For each of 6 crystals with the rock-salt structure, the volume per atom and longitudinal speed of sound were calculated with r2SCAN+SOC using VASP and are given in the table below.

| crystal | volume per atom (Å³) | longitudinal speed of sound (km/s) |
|---|---|---|
| InN | 12.67 | 6.318 |
| ScN | 11.45 | 10.146 |
| YBi | 31.47 | 3.684 |
| TlCl | 33.07 | 2.274 |
| YSb | 29.94 | 4.476 |
| AlN | 8.21 | 12.057 |

Sorted by volume per atom, the crystals stand in exactly the reverse order of their sorting by longitudinal speed of sound, without exception. The longitudinal speed of sound is highest for AlN, at 12.057 km/s, and lowest for TlCl, at 2.274 km/s. Averaged over the 3 crystals that contain nitrogen, the longitudinal speed of sound is 9.507 km/s. Over the remaining crystals it is 3.478 km/s.